## Crystals of space group Cm that contain germanium: volume per atom, longitudinal speed of sound and maximum zone-centre phonon frequency without LO shift

For 10 crystals of space group Cm that contain germanium I have put together the volume per atom, longitudinal speed of sound and maximum zone-centre phonon frequency without LO shift below. None of these numbers are measured. They come from SevenNet-l3i5 calculations run in SevenNet. Only the mean atomic mass is not a calculated value here. It is taken from the formula of each crystal.

```
crystal     volume per atom (Å³)  longitudinal speed of sound (km/s)  mean atomic mass (u)  max. phonon at Γ, no LO shift (cm⁻¹)
Al2Ga2GeO8                 10.76                               7.517                 30.31                                810.78
Si5Ge2SnC4                 14.57                               6.450                 37.70                                718.12
Si7Ge3                     21.33                               6.619                 41.45                                449.55
Si4Ge3SnC2                 17.64                               5.623                 47.30                                807.89
Si5Ge6Sn                   22.96                               5.226                 57.91                                346.86
Si4Ge5Sn                   23.16                               5.155                 59.42                                344.04
HfSi5Ge6                   21.44                               4.515                 62.89                                396.59
Si5Ge6Pb                   23.45                               4.776                 65.28                                351.66
W3MoSi7Ge                  13.93                               6.102                 76.39                                471.16
WSiGe                      14.50                               5.458                 94.85                                437.77
```

The longitudinal speed of sound is highest for Al2Ga2GeO8 (7.517 km/s) and lowest for HfSi5Ge6 (4.515 km/s). On the whole, the longitudinal speed of sound goes up with the maximum zone-centre phonon frequency without LO shift: where the maximum zone-centre phonon frequency without LO shift is higher, the longitudinal speed of sound is mostly higher too.

The tendency does not hold for Si4Ge3SnC2 and Si7Ge3. Although Si4Ge3SnC2 has a higher maximum zone-centre phonon frequency without LO shift (807.89 cm⁻¹ against 449.55 cm⁻¹), its longitudinal speed of sound (5.623 km/s) is lower than that of Si7Ge3 (6.619 km/s). The maximum zone-centre phonon frequency without LO shift is almost identical for Al2Ga2GeO8 and Si4Ge3SnC2, at 810.78 cm⁻¹ and 807.89 cm⁻¹. Their longitudinal speed of sound is not: 7.517 km/s for Al2Ga2GeO8 and 5.623 km/s for Si4Ge3SnC2. Calculations of this sort don't establish that each crystal can be made, and some of them exist only on paper.